**Band gap, density and lattice parameter a of crystals of space group C2/m that contain silicon**

For 7 crystals of space group C2/m that contain silicon we have calculated the band gap, density and lattice parameter a with vdW-DF-C09, using SIESTA 5.4.2, and the results are collected in the following table. The mean atomic mass in the table is not a result of the calculations. It follows directly from the formula.

```
crystal    band gap (eV)  density (g/cm³)  a (Å)  mean atomic mass (u)
Zr2SiGeO8          1.103             5.25   9.22                  34.3
TiSi3O8            1.664             4.21   8.55                  21.7
CoNi3Si8           0.000             4.86  12.66                  38.3
SiGePb2O8          0.336             7.73   9.23                  53.6
Si3CO8             2.745             4.04   8.53                  18.7
Hf2SiGeO8          1.366             7.59   9.17                  48.8
ZrSi3O8            2.932             4.64   8.55                  25.3
```

- Of all the crystals in the table, CoNi3Si8 has the largest lattice parameter a, 12.66 Å, and Si3CO8 the smallest, 8.53 Å.
- Crystals with a larger band gap tend to have a smaller lattice parameter a, though the rule is not without exceptions.
- Compare ZrSi3O8 with Si3CO8. The band gap is 2.932 eV for ZrSi3O8 and 2.745 eV for Si3CO8, so that of ZrSi3O8 is larger. Even so, the lattice parameter a of ZrSi3O8, 8.55 Å, is larger than that of Si3CO8, 8.53 Å.